This screening covered 18 crystals of three elements. Their density of states near the Fermi level and mean nearest-neighbour distance were computed with PBE in GPAW and are collected in the table.

| crystal | structure | DOS within 0.2 eV of the Fermi level (states/eV per atom) | mean nearest-neighbour distance (Å) |
|---|---|---|---|
| Ga2SbP | P3m1 | 0.052 | 2.482 |
| SiGe2C | P-4m2 | 0.066 | 2.170 |
| CdPbO2 | P4/mmm | 0.095 | 2.512 |
| AlAg6Sb | Pmm2 | 0.282 | 2.898 |
| Li2LaIn | Heusler | 0.298 | 3.087 |
| Al4AgPd | P4/mmm | 0.329 | 2.597 |
| TaNbN2 | C2/m | 0.361 | 2.153 |
| CrGa8W | C2/m | 0.362 | 2.674 |
| HfTiGe2 | Cmmm | 0.505 | 2.665 |
| ZrCuPb2 | P4/nmm | 0.544 | 2.912 |
| In6CS | P-6m2 | 0.570 | 2.519 |
| ZrTaSi2 | R-3m | 0.584 | 2.612 |
| NbWSi4 | Amm2 | 0.601 | 2.631 |
| Cr6AlSi | Pm-3 | 0.734 | 2.314 |
| CoWSi2 | P4/mmm | 0.748 | 2.513 |
| Mn3ZnN | Pm-3m | 0.800 | 2.052 |
| VCo2Pb | Heusler | 0.986 | 2.652 |
| NaVS2 | R3m | 1.064 | 2.556 |

Knowing the density of states near the Fermi level of a crystal in this set tells us little about its mean nearest-neighbour distance. The mean nearest-neighbour distance ranges from 2.052 Å for Mn3ZnN to 3.087 Å for Li2LaIn. Compare TaNbN2 (density of states near the Fermi level 0.361 states/eV per atom, mean nearest-neighbour distance 2.153 Å) with CrGa8W (density of states near the Fermi level 0.362 states/eV per atom, mean nearest-neighbour distance 2.674 Å). The density of states near the Fermi level nearly agrees, while the mean nearest-neighbour distance does not.